Below are 13 films that contain arsenic. For each, the density of states near the Fermi level and work function were calculated with PBEsol, using GPAW.

```
crystal	crystal structure	film	DOS within 0.2 eV of the Fermi level (states/eV per atom)	work function (eV)
MoAs(001)	Pnma	6.4 Å	1.00	4.664
Ga2AsN(110)	C2/m	6.8 Å	0.46	4.326
SrMnCuAs2(100)	I-4m2	4.0 Å	0.27	4.067
SrPdPtAs2(110)	P4/nmm	6.6 Å	0.67	4.019
NbMnAs2(11-20)	P-3m1	6.8 Å	0.86	4.571
PtAs2(001)	–	11 Å, As at the surface	0.42	4.672
InBiSbAs(11-20)	R3m	8.2 Å	0.37	4.084
TaSiAs(100)	P4/nmm	5.2 Å	0.81	4.704
Hf2Ge2SbAs(100)	–	8 Å, As at the surface	0.55	4.248
In2BAsP2(100)	I-4m2	5.7 Å	0.17	4.842
NbMoAs2(11-20)	P-6m2	9.5 Å	0.75	4.378
In2SbAs(100)	–	12 Å, As at the surface	0.45	4.451
Ni2BiAs(11-20)	P-6m2	5.7 Å	0.77	4.547
```

Among these crystals, the density of states near the Fermi level of MoAs(001) is highest, namely 1.00 states/eV per atom. That of In2BAsP2(100) is lowest, namely 0.17 states/eV per atom. For these crystals, the density of states near the Fermi level and the work function appear to be unrelated. The mean density of states near the Fermi level is 0.33 states/eV per atom among the 3 crystals that contain indium. It is 0.66 states/eV per atom among all other entries.